# Crystals that contain manganese: calculated net spin moments per atom

The table below lists the net spin moments per atom of 6 crystals that contain manganese, calculated with LDA in CP2K. Structural relaxation was carried out separately, using PBEsol, before the properties were calculated. The mean atomic mass in the table is not a calculated result but follows directly from the chemical formula.

```
crystal,mean atomic mass (u),net moment per atom (μB)
MnNiSb (half-Heusler),78.5,1.33
LaMnSi (P4/nmm),74.0,0.60
MnFeCo2 (Imm2),57.2,2.24
ZrTiMn2O6 (R3),34.5,1.00
VMnB2 (Amm2),31.9,0.38
KNaMnF4 (I4mm),27.6,0.00
```

As a rule, though not in every case, the mean atomic mass is higher where the net spin moment per atom is larger. MnFeCo2 and MnNiSb go against this tendency. MnFeCo2 has the larger net spin moment per atom (2.24 μB against 1.33 μB), yet its mean atomic mass is lower (57.2 u against 78.5 u). Of the crystals listed, MnFeCo2 has the largest net spin moment per atom (2.24 μB) and KNaMnF4 the smallest (0.00 μB).